Calculated minimum optical phonon frequency and volume per atom of crystals of space group Amm2 that contain carbon

SevenNet-l3i5 calculations in SevenNet give the minimum optical phonon frequency and volume per atom of the 13 crystals of space group Amm2 that contain carbon listed here.

```
crystal    min. optical phonon at Γ (cm⁻¹)  volume per atom (Å³)
Si3SnC4                              150.9                 11.82
Nb2WCN2                               90.0                 11.00
BaB3C5                                84.8                 14.03
TaNb2C3                               83.8                 11.73
LaDyNi2C4                             79.8                 13.06
Ta7WCN5                               78.2                 11.99
Nb7WCN5                               74.7                 12.22
KB3C5                                 70.2                 14.13
CsB3C5                                52.8                 15.54
RbB3C5                                51.4                 14.82
Ge7C                                  49.1                 20.75
Ta2MoCN2                              28.3                 11.50
V7WCN5                              -102.1                  9.99
```

Sorting by minimum optical phonon frequency leaves the volume per atom without any clear pattern. A phonon frequency given here as negative is imaginary. The structure in question is therefore not stable in this form.